**Films with (11-20) faces: electron affinity and minimum direct gap**

The electron affinity and minimum direct gap of 12 films with (11-20) faces are given below. Each value is a calculated result. The calculations used HSEsol in VASP. The structures used here come from a relaxation with PBE.

```
crystal            crystal structure    film  electron affinity (eV)  minimum direct gap (eV)
Hg2SeS(11-20)                   P3m1   8.7 Å                     4.7                     1.57
NaYbS2(11-20)                   R-3m   5.9 Å                     2.5                     2.74
InSb(11-20)                 wurtzite   4.7 Å                     3.5                     1.96
CuAgBr2(11-20)                   R3m   8.4 Å                     4.0                     2.40
CsNaF2(11-20)                   R-3m   9.5 Å                     0.9                     6.00
Cd2SeS(11-20)                   P3m1   6.4 Å                     3.9                     2.71
GeTe(11-20)                      R3m  10.6 Å                     4.3                     1.03
Cd2TeSe(11-20)                  P3m1   4.5 Å                     3.4                     2.94
PbSnS2(11-20)                   R-3m   4.2 Å                     3.2                     2.19
SnPb2SeS2(11-20)                P3m1   8.5 Å                     3.3                     1.80
GaIn2SbAs2(11-20)               P3m1   6.6 Å                     4.4                     1.20
Al2AsP(11-20)                    R3m   4.0 Å                     3.5                     2.91
```

The minimum direct gap ranges from 1.03 eV to 6.00 eV. The low end is GeTe(11-20). The high end is CsNaF2(11-20). The electron affinity mostly falls as the minimum direct gap grows. A few crystals may break this pattern. An exception: Cd2SeS(11-20) has a minimum direct gap of 2.71 eV, above the 1.80 eV of SnPb2SeS2(11-20). Its electron affinity, 3.9 eV, is larger than the 3.3 eV of SnPb2SeS2(11-20).